Computed minimum direct gaps of crystals that contain titanium

In this experiment 8 crystals that contain titanium were calculated with PBE in Quantum ESPRESSO, and their minimum direct gaps are set out below. No relaxation was performed at this stage. The structures had already been relaxed with LDA. Unlike the other quantities, the mean atomic mass requires no calculation beyond the formula.

| crystal | structure | minimum direct gap (eV) | mean atomic mass (u) |
|---|---|---|---|
| SrTiSeO2 | Pmm2 | 1.231 | 49 |
| Ba2TiSnO6 | P4/mmm | 2.156 | 54 |
| SrCaTi2O6 | I-42m | 2.401 | 32 |
| Ba2HfTiO6 | P4/mmm | 2.543 | 60 |
| TiO2 | rutile | 1.946 | 27 |
| HfTiPb2O6 | P4/mmm | 1.657 | 74 |
| SrTiO3 | P4mm | 2.280 | 37 |
| SrTiSnPbO6 | I-4 | 3.019 | 56 |

No clear relation between the mean atomic mass and the minimum direct gap appears in this table. No crystal in the table exceeds SrTiSnPbO6 in minimum direct gap (3.019 eV), and none falls below SrTiSeO2 (1.231 eV).